Crystals that contain nitrogen, calculated band gaps

The table lists band gaps for 13 crystals that contain nitrogen, calculated with G0W0@PBE in VASP 6.6.1. Structural relaxation used a different method, PBE. Unlike the other columns, mean atomic mass is taken from the formula rather than calculated.

<table>
<tr><th>crystal</th><th>band gap (eV)</th><th>mean atomic mass (u)</th></tr>
<tr><td>TiSiN2O (Cc)</td><td>4.23</td><td>23.99</td></tr>
<tr><td>Al2B2AsPN2 (P3m1)</td><td>1.36</td><td>26.19</td></tr>
<tr><td>Ti2N2O (Cmc2_1)</td><td>3.41</td><td>27.95</td></tr>
<tr><td>Li6Br3N (I4/m)</td><td>3.70</td><td>29.54</td></tr>
<tr><td>Ca3PN (Pm-3m)</td><td>1.81</td><td>33.04</td></tr>
<tr><td>AlGa2N3 (P6_3mc)</td><td>3.59</td><td>34.74</td></tr>
<tr><td>GaN (NiAs type)</td><td>1.83</td><td>41.87</td></tr>
<tr><td>AlGaInN3 (Imm2)</td><td>1.92</td><td>42.26</td></tr>
<tr><td>YSc2InN4 (Pmm2)</td><td>1.39</td><td>43.71</td></tr>
<tr><td>YGa2N3 (P3m1)</td><td>1.92</td><td>45.06</td></tr>
<tr><td>Y2AlInN4 (P-4m2)</td><td>0.75</td><td>46.96</td></tr>
<tr><td>GeSnN2 (Ima2)</td><td>1.19</td><td>54.84</td></tr>
<tr><td>TaNb3N4 (Pmm2)</td><td>0.68</td><td>64.46</td></tr>
</table>

A higher mean atomic mass tends to go with a smaller band gap. Against this tendency, the mean atomic mass of AlGaInN3 exceeds that of Al2B2AsPN2 (42.26 u against 26.19 u), while its band gap is larger: 1.92 eV against 1.36 eV. Of all entries, TiSiN2O has the largest band gap (4.23 eV) and TaNb3N4 the smallest (0.68 eV). These calculations do not show whether all of these crystals can be made. Some exist only on paper.